### Calculated densities of states near the Fermi level for crystals of space group P-3m1 that contain phosphorus

This table collects calculated densities of states near the Fermi level for 9 crystals of space group P-3m1 that contain phosphorus. The method throughout is r2SCAN, and the program is VASP. The crystal structures were relaxed beforehand with PBEsol, a different method from the one used for the values here. Unlike the other columns, the mean atomic mass was not calculated but simply taken from the formula.

```
crystal  DOS within 0.2 eV of the Fermi level (states/eV per atom)  mean atomic mass (u)
SrMn2P2                                                       0.59                 51.89
CaMn2P2                                                       0.54                 42.38
VMnP2                                                         0.50                 41.96
Nb3P2C                                                        0.50                 58.78
MnMoP2                                                        0.46                 53.21
ScTaP2                                                        0.31                 71.96
NiMoP2                                                        0.25                 54.15
ZrCu2P2                                                       0.12                 56.05
HfCu2P2                                                       0.10                 73.51
```

- As a rule, crystals with a higher mean atomic mass have a lower density of states near the Fermi level, though the tendency is not strict.
- SrMn2P2 and VMnP2 show an exception. The mean atomic mass is higher for SrMn2P2 (51.89 u, against 41.96 u for VMnP2), yet the density of states near the Fermi level of SrMn2P2 is higher: 0.59 states/eV per atom against 0.50 states/eV per atom.
- Another case that does not follow the tendency involves Nb3P2C and NiMoP2. With 58.78 u, the mean atomic mass of Nb3P2C is higher than the 54.15 u of NiMoP2, while the density of states near the Fermi level of Nb3P2C is higher, 0.50 states/eV per atom against 0.25 states/eV per atom.
- The density of states near the Fermi level ranges from 0.10 states/eV per atom for HfCu2P2 to 0.59 states/eV per atom for SrMn2P2.